**Results for crystals of space group Cm: band gap and effective electron mass**

For 12 crystals of space group Cm we calculated the band gap and effective electron mass with PBE in SIESTA, and the results are in the table below. The crystal structures had been relaxed with PBEsol before these calculations. The mean atomic mass is simply derived from the formula, so it does not depend on the calculations.

```
crystal     band gap (eV)  mean atomic mass (u)  electron mass (mₑ)
Sc2SiGeO7            4.45                 27.51                 2.3
TaNbAl2O8            3.61                 37.98                 1.4
ZrSn2Pb3O9           2.92                 72.95                 0.5
Al2InB3N6            2.60                 23.77                 0.5
Y2HfGeO7             4.36                 49.18                 0.5
Si5SnC6              0.89                 27.60                 0.3
ScAl4GaN6            3.55                 25.55                 0.3
Si8Sn3C              0.31                 49.40                 0.3
AlGa5N6              2.37                 38.30                 0.2
YSc2In3N6            1.12                 50.61                 0.1
Cd4TeSeS2            0.64                 90.04                 0.1
AlGa7As6P2           1.01                 64.16                 0.1
```

There is a rough trend that the effective electron mass is larger where the band gap is larger. The trend breaks for YSc2In3N6 and Si8Sn3C. YSc2In3N6 has a band gap of 1.12 eV and Si8Sn3C one of 0.31 eV, yet the effective electron mass is 0.1 mₑ for YSc2In3N6 and 0.3 mₑ for Si8Sn3C, so smaller for YSc2In3N6.

The same happens with ScAl4GaN6 and Al2InB3N6. Of the two, ScAl4GaN6 has the larger band gap (3.55 eV vs. 2.60 eV), while its effective electron mass (0.3 mₑ) is smaller than that of Al2InB3N6 (0.5 mₑ). Looking at the 4 crystals that contain oxygen, their band gap averages 3.83 eV. The other crystals average 1.56 eV.